### Sheets that contain boron: band gap and electron affinity

Below are 7 sheets that contain boron. The band gap and electron affinity shown for them are HSE06@PBE results from GPAW. The atoms were not relaxed in these runs. That step had been done before, with PBE.

```
crystal  band gap (eV)  electron affinity (eV)
BN                 5.7                    0.99
AlB3N4             5.1                    1.29
AlBN2              4.6                    1.69
Al3BN4             4.1                    2.10
BAs                1.2                    3.93
BP                 1.4                    3.99
BSb                0.6                    4.05
```

In the table, BSb has the largest electron affinity. That value is 4.05 eV. At the other end sits BN, with 0.99 eV. The band gap and the electron affinity tend to go opposite ways. A larger band gap usually comes with a smaller electron affinity. There can be exceptions. Not every pair follows this. For BP, the band gap is 1.4 eV, above the 1.2 eV of BAs. But the electron affinity of BP is 3.99 eV, which is larger than the 3.93 eV of BAs. Look at the 4 crystals that contain nitrogen. On average their electron affinity is 1.52 eV. For the rest it is 3.99 eV.